# How crystals that contain magnesium compare in elastic constant C13, volume per atom, elastic constant C33 and elastic constant C11

For 7 crystals that contain magnesium, we calculated the elastic constant C13, volume per atom, elastic constant C33 and elastic constant C11. The calculations used PBEsol and were carried out in Quantum ESPRESSO 7.5.

| crystal | structure | C13 (GPa) | volume per atom (Å³) | C33 (GPa) | C11 (GPa) |
|---|---|---|---|---|---|
| K2MgI4 | I4/mmm | 9.2 | 40.6 | 28.21 | 28.5 |
| MgHgSe2 | P3m1 | 34.9 | 27.5 | 73.75 | 69.8 |
| MgCdC2O6 | R-3 | 70.5 | 10.3 | 118.97 | 221.7 |
| MgSiS3 | R-3 | 43.6 | 17.6 | 138.96 | 162.8 |
| SrMgF4 | R-3m | 70.0 | 12.9 | 139.84 | 94.0 |
| Mg2ZnCdO4 | P4/mmm | 113.4 | 10.7 | 253.26 | 250.8 |
| MgBeO2 | P3m1 | 101.3 | 9.4 | 301.60 | 212.9 |

K2MgI4 has the largest volume per atom in the table. The smallest belongs to MgBeO2. Look down the table, and a pattern appears. A higher elastic constant C13 generally goes with a smaller volume per atom. Mg2ZnCdO4 and MgCdC2O6 go against this tendency. Mg2ZnCdO4 has the higher elastic constant C13, 113.4 GPa against 70.5 GPa. Yet its volume per atom is larger, 10.7 Å³ against 10.3 Å³.